For 10 crystals that contain niobium, the mean nearest-neighbour distance and maximum zone-centre phonon frequency without LO shift were calculated with PET-MAD-S 1.6 using UPET 0.3.1, and the results are given below. The mean atomic mass is taken from the formula, so it is not an output of the calculations.

| crystal | mean atomic mass (u) | mean nearest-neighbour distance (Å) | max. phonon at Γ, no LO shift (cm⁻¹) |
|---|---|---|---|
| Zr7Nb2 (P-6m2) | 91.60 | 2.94 | 197.5 |
| NbAg7 (Im-3m) | 106.00 | 2.84 | 181.7 |
| NbSi2 (Fddd) | 49.69 | 2.56 | 410.9 |
| NbVSi2 (Pmmm) | 50.00 | 2.54 | 438.1 |
| NbWPC (Pmma) | 79.93 | 2.24 | 778.8 |
| TaNb7N8 (Fmm2) | 58.96 | 2.23 | 726.6 |
| TaNb2N3 (R32) | 68.13 | 2.23 | 560.1 |
| NaNbO3 (R3m) | 32.78 | 2.02 | 615.1 |
| Li2NbBiO6 (R-3) | 41.18 | 1.96 | 786.4 |
| NbO2 (I4_1/a) | 41.63 | 1.95 | 736.0 |

Crystals with a higher maximum zone-centre phonon frequency without LO shift mostly have a smaller mean nearest-neighbour distance. NbWPC and NaNbO3 break the pattern. The maximum zone-centre phonon frequency without LO shift is 778.8 cm⁻¹ for NbWPC and 615.1 cm⁻¹ for NaNbO3, yet the mean nearest-neighbour distance of NbWPC, 2.24 Å, is larger than the 2.02 Å of NaNbO3. The 3 crystals that contain oxygen have a mean maximum zone-centre phonon frequency without LO shift of 712.5 cm⁻¹, while the others have one of 470.5 cm⁻¹.